### Overview of work function, surface energy, mean nearest-neighbour distance and density of states near the Fermi level in films that contain rhodium

All 10 films that contain rhodium in the table were calculated in GPAW with PBEsol, and the work function, surface energy, mean nearest-neighbour distance and density of states near the Fermi level given are the resulting values.

| crystal | crystal structure | film | work function (eV) | surface energy (J/m²) | mean nearest-neighbour distance (Å) | DOS within 0.2 eV of the Fermi level (states/eV per atom) |
|---|---|---|---|---|---|---|
| RhRu2(001) | Cmcm | 4.3 Å | 5.191 | 2.8 | 2.5136 | 1.5 |
| PtRh(11-20) | R-3m | 9.5 Å | 5.034 | 2.5 | 2.6449 | 1.8 |
| FeRh(110) | CsCl type | 6.3 Å | 4.966 | 2.2 | 2.5386 | 0.9 |
| Nb2GaRh(110) | Pmmm | 9.3 Å | 4.734 | 2.0 | 2.6850 | 0.7 |
| BaRh2AsP(100) | I4mm | 4.0 Å | 4.447 | 1.1 | 2.4714 | 1.0 |
| Al3Rh(111) | Cu3Au type | 11.1 Å | 4.386 | 0.8 | 2.6310 | 0.3 |
| LaRhSi3(100) | I4mm | 4.2 Å | 4.146 | 1.4 | 2.5299 | 0.7 |
| BaRh2As2(101) | I4/mmm | 11.5 Å | 4.111 | 0.9 | 2.5762 | 0.5 |
| RhPb2(101) | I4/mcm | 6.6 Å | 4.079 | 0.7 | 2.7496 | 0.6 |
| YRh(110) | CsCl type | 12.0 Å | 3.644 | 1.4 | 2.8673 | 0.7 |

Broadly speaking, crystals whose density of states near the Fermi level is higher mostly have a higher surface energy too. Comparing BaRh2AsP(100) and Nb2GaRh(110) shows an exception. The density of states near the Fermi level is higher for BaRh2AsP(100) (1.0 states/eV per atom) than for Nb2GaRh(110) (0.7 states/eV per atom). The surface energy, however, is lower for BaRh2AsP(100) (1.1 J/m²) than for Nb2GaRh(110) (2.0 J/m²). PtRh(11-20) has the highest density of states near the Fermi level in the table, at 1.8 states/eV per atom, while Al3Rh(111) has the lowest density of states near the Fermi level, at 0.3 states/eV per atom.